## Table of distance to the site's neighbours and substitution energy for lithium-doped crystals

Listed below are 14 lithium-doped crystals together with their distance to the site's neighbours and substitution energy, as obtained from calculations with r2SCAN in VASP.

| crystal | crystal structure | defect | mean distance to neighbours (Å) | substitution energy (eV) |
|---|---|---|---|---|
| NaMo3Se3 | P6_3/m | Li-doped, cell of 28 atoms | 3.425 | 0.4 |
| BaPd2 | cubic Laves | Li-doped, cell of 24 atoms | 2.792 | 1.0 |
| BaZnSbF | P4/nmm | Li-doped, cell of 32 atoms | 2.783 | −0.9 |
| Na5BrCl4 | R-3m | Li-doped, cell of 30 atoms | 2.748 | 0.2 |
| NaLaTi2O6 | I-42m | Li-doped, cell of 40 atoms | 2.728 | 0.3 |
| GaAgTe2 | I-42d | Li-doped, cell of 32 atoms | 2.697 | 0.3 |
| ZnCd3Se4 | P-43m | Li-doped, cell of 32 atoms | 2.537 | 0.2 |
| Si2GeC | Pmm2 | Li-doped, cell of 32 atoms | 2.350 | −0.5 |
| Na2O | antifluorite | Li-doped, cell of 48 atoms | 2.261 | −0.4 |
| Be3Te2S | Cc | Li-doped, cell of 36 atoms | 2.256 | 0.2 |
| MgCdC2O6 | R-3 | Li-doped, cell of 40 atoms | 2.130 | 3.9 |
| MgScGaO4 | R3m | Li-doped, cell of 28 atoms | 1.991 | 4.2 |
| MgZn2O3 | P3m1 | Li-doped, cell of 36 atoms | 1.985 | 3.7 |
| AlCuO2 | R-3m | Li-doped, cell of 28 atoms | 1.852 | −1.9 |

The distance to the site's neighbours ranges from 1.852 Å for Li-doped AlCuO2 to 3.425 Å for Li-doped NaMo3Se3. No clear relation between distance to the site's neighbours and substitution energy can be seen in this table. Taken as a group, the 3 crystals that contain magnesium have a mean distance to the site's neighbours of 2.035 Å, against 2.584 Å for the rest of the table. Each defect is taken as neutral. The energies assume that atoms are exchanged with the pure elements.